Below are 11 films that contain sulfur with their electron affinity, band gap and ionisation energy. Each value was calculated in the unnamed code with HSE06. The crystal structures were relaxed with r2SCAN before these calculations.

```
crystal           crystal structure    film  electron affinity (eV)  band gap (eV)  ionisation energy (eV)
KYS2(11-20)                    R-3m  10.1 Å                    2.00           3.04                    5.04
CsCrS2(11-20)                  R-3m   7.3 Å                    2.23           1.55                    3.78
ZnHg2TeS2(100)                 Imm2   4.3 Å                    3.52           2.51                    6.03
In3BiS6(010)                 P2_1/m   3.9 Å                    3.92           2.84                    6.77
HgGeS(11-20)                   P3m1   7.1 Å                    4.03           1.53                    5.57
Ag2S3(100)                     Fdd2  15.0 Å                    4.06           1.82                    5.88
In4CdSb4S(11-20)                R3m   6.8 Å                    4.14           0.95                    5.09
BaTiAg2S4(010)                 I222  10.5 Å                    4.26           1.75                    6.00
Hg3TeS2(11-20)                 P3m1   8.8 Å                    4.32           1.43                    5.75
InBiS2(010)                  P2_1/m  11.1 Å                    4.52           0.90                    5.43
Cu2GeS3(010)                   Imm2  11.0 Å                    4.54           0.75                    5.29
```

The electron affinity is largest for Cu2GeS3(010) and smallest for KYS2(11-20). The values are 4.54 eV and 2.00 eV. The table shows a trend. Where the band gap is larger, the electron affinity is mostly smaller. One exception is In3BiS6(010). It has a larger band gap than CsCrS2(11-20) (2.84 eV against 1.55 eV), but its electron affinity is larger (3.92 eV against 2.23 eV). BaTiAg2S4(010) and HgGeS(11-20) are another exception. BaTiAg2S4(010) has the larger band gap (1.75 eV against 1.53 eV), but its electron affinity is larger: 4.26 eV against 4.03 eV.